Using VASP at the HSE06 level, we computed the distance to the site's neighbours and change in volume per atom of 11 point defects in crystals that contain tin. The table collects these results.

| crystal | crystal structure | defect | mean distance to neighbours (Å) | change in volume (%) |
|---|---|---|---|---|
| CuAgHgSnS4 | I-4 | Zn-doped, cell of 64 atoms | 2.3662 | 0.62 |
| BaSnO3 | cubic perovskite | 16.7% S | 2.4578 | 12.26 |
| SrSnO3 | Imma | 16.7% S | 2.4760 | 12.20 |
| Ga4SnSb2Se | I-42m | As-doped, cell of 40 atoms | 2.4893 | -1.19 |
| SnS2 | Fd-3m | 12.5% Au | 2.4985 | -0.87 |
| SiSn | P-3m1 | 6.25% P | 2.6261 | 0.23 |
| ZnCdSn2As4 | I-4 | In-doped, cell of 40 atoms | 2.6495 | 1.69 |
| CuAgHgSnTe4 | I-4 | Mg-doped, cell of 40 atoms | 2.7805 | 2.40 |
| AuSn | NiAs type | 25% Ti | 2.8077 | -4.96 |
| ZnSnP2 | I-42d | 25% Te | 2.8472 | 4.25 |
| Cu2HgSnTe4 | I-42m | 10% Pb | 3.0855 | 4.49 |

The distance to the site's neighbours ranges from 2.3662 Å for Zn-doped CuAgHgSnS4 to 3.0855 Å for Cu2HgSnTe4 with 10% Pb. Sorting the crystals by distance to the site's neighbours does not bring any order into the change in volume per atom.